The table below lists the electron affinity, band gap and ionisation energy of 9 films that contain aluminium, all calculated with PBE+D3 in VASP 6.6.1. Structure relaxation was done separately, with PBEsol, ahead of the calculations reported here.

| crystal | crystal structure | film | electron affinity (eV) | band gap (eV) | ionisation energy (eV) |
|---|---|---|---|---|---|
| AlGaInSb3(100) | Imm2 | 11.1 Å | 4.1 | 0.486 | 4.55 |
| AlGa2Sb3(010) | Imm2 | 19.5 Å | 4.0 | 0.512 | 4.56 |
| AlGaPN(11-20) | P3m1 | 8.7 Å | 4.1 | 0.839 | 4.97 |
| GaAlAs2(11-20) | R3m | 10.1 Å | 4.4 | 0.753 | 5.12 |
| Al3As2P(100) | I-4m2 | 5.9 Å | 5.1 | 0.288 | 5.40 |
| GaAlN2(11-20) | P3m1 | 4.7 Å | 3.8 | 1.613 | 5.45 |
| Al2B3P5(010) | Cm | 6.8 Å | 4.7 | 0.741 | 5.46 |
| AlN(11-20) | wurtzite | 9.3 Å | 2.9 | 2.985 | 5.84 |
| Al2O3(100) | C2/m | 11.5 Å | 2.6 | 4.360 | 6.92 |

Of all entries, Al3As2P(100) has the largest electron affinity at 5.1 eV, and Al2O3(100) has the smallest electron affinity at 2.6 eV. In most cases, the crystals with a larger band gap show a smaller electron affinity. Counterexample: GaAlAs2(11-20), band gap 0.753 eV, electron affinity 4.4 eV, against AlGa2Sb3(010), band gap 0.512 eV, electron affinity 4.0 eV. The band gap is larger for GaAlAs2(11-20), the electron affinity larger.